The table below collects the mean nearest-neighbour distance and density for 19 crystals of space group C222. Every value comes from a SevenNet-l3i5 calculation carried out in SevenNet 0.13.0.

```
crystal      mean nearest-neighbour distance (Å)  density (g/cm³)
ZnBe2Cl6                                  2.0571            1.901
ZnBe2F6                                   1.5974            2.364
Ti2GeO6                                   1.7833            2.537
TiSi3O8                                   1.8032            3.800
ZrTi3O8                                   1.9581            4.007
ZrHfV2O8                                  1.9885            5.311
HfSi2GeO8                                 1.8342            5.660
Sr2NiCu3As4                               2.6028            6.292
ZrHf2NbO8                                 2.0640            6.497
Al4Ni2Mo3                                 2.5918            6.616
Si5Pb3                                    2.6667            7.018
AuSn8Sb                                   2.9350            7.475
ZrTa2Si6                                  2.5924            7.509
TiCr2Sn6                                  2.9316            7.599
AuHgSn8                                   2.9211            8.116
Ge5Pb3                                    2.8016            8.236
Sn5Pb3                                    3.1109            8.303
In2AuSn2                                  2.8984            8.493
Ta3Si4Ge2                                 2.5829            9.623
```

The density is highest for Ta3Si4Ge2, with 9.623 g/cm³, and lowest for ZnBe2Cl6, with 1.901 g/cm³. As a rule, though not without exceptions, the crystals whose density is higher are also those whose mean nearest-neighbour distance is larger. An example that runs the other way is Ta3Si4Ge2, whose density of 9.623 g/cm³ is higher than the 7.475 g/cm³ of AuSn8Sb, while its mean nearest-neighbour distance, 2.5829 Å, is smaller than the 2.9350 Å found for AuSn8Sb. In the series Si5Pb3 7.018 g/cm³, Ge5Pb3 8.236 g/cm³, Sn5Pb3 8.303 g/cm³, where only one element changes as it moves down its group, the density rises at every step.